For 19 films with (11-20) faces that contain phosphorus, the ionisation energy and band gap were calculated with PBE, using ABINIT, and the results are collected in the following table.

| crystal | crystal structure | film | ionisation energy (eV) | band gap (eV) |
|---|---|---|---|---|
| AlB2AsP2(11-20) | P3m1 | 7.0 Å | 5.394 | 0.768 |
| AlGaInP3(11-20) | P3m1 | 6.0 Å | 5.484 | 0.664 |
| B4AsPN2(11-20) | R3m | 5.9 Å | 5.023 | 0.859 |
| In2AsP(11-20) | P3m1 | 4.3 Å | 5.442 | 1.921 |
| AlGa2B2P5(11-20) | R3m | 3.6 Å | 5.447 | 1.378 |
| Al2Ga3P5(11-20) | R3m | 7.8 Å | 5.532 | 1.327 |
| AlGaPN(11-20) | R3m | 3.5 Å | 5.846 | 2.401 |
| AlGa2P3(11-20) | P3m1 | 3.9 Å | 5.750 | 2.022 |
| Ga2SbP(11-20) | P3m1 | 4.1 Å | 5.323 | 1.552 |
| ScAl2P3(11-20) | P-6m2 | 3.6 Å | 5.150 | 0.504 |
| Al5Sb2P3(11-20) | R3m | 8.2 Å | 5.128 | 0.891 |
| InBP2(11-20) | R3m | 3.7 Å | 5.357 | 1.161 |
| AlP(11-20) | wurtzite | 15.5 Å | 5.702 | 1.905 |
| GaAlP2(11-20) | P3m1 | 5.8 Å | 5.727 | 1.166 |
| Al5As2P3(11-20) | R3m | 4.0 Å | 5.870 | 2.145 |
| AlB2P3(11-20) | P3m1 | 3.4 Å | 5.661 | 1.521 |
| Al5AsP4(11-20) | R3m | 7.8 Å | 5.655 | 1.337 |
| Al4GaP5(11-20) | R3m | 7.8 Å | 5.695 | 1.390 |
| Al2Ga3As3P2(11-20) | R3m | 6.0 Å | 5.274 | 0.405 |

Of the crystals listed, Al5As2P3(11-20) has the highest ionisation energy, 5.870 eV, and B4AsPN2(11-20) the lowest, 5.023 eV. A tendency can be seen in the table: a higher ionisation energy mostly comes with a larger band gap. Not every pair follows this pattern. For GaAlP2(11-20) the ionisation energy is 5.727 eV and for In2AsP(11-20) it is 5.442 eV, so GaAlP2(11-20) has the higher ionisation energy, yet the band gap of GaAlP2(11-20), 1.166 eV, is smaller than the 1.921 eV of In2AsP(11-20). Likewise, AlGaInP3(11-20) has a higher ionisation energy than Ga2SbP(11-20), 5.484 eV as opposed to 5.323 eV, but its band gap of 0.664 eV is smaller than that of Ga2SbP(11-20), which is 1.552 eV. Separating the 15 crystals that contain aluminium from the others gives mean ionisation energies of 5.554 eV and 5.286 eV, respectively. AlGa2P3(11-20) (ionisation energy 5.750 eV, band gap 2.022 eV) and GaAlP2(11-20) (ionisation energy 5.727 eV, band gap 1.166 eV) agree closely in the first property and differ clearly in the second.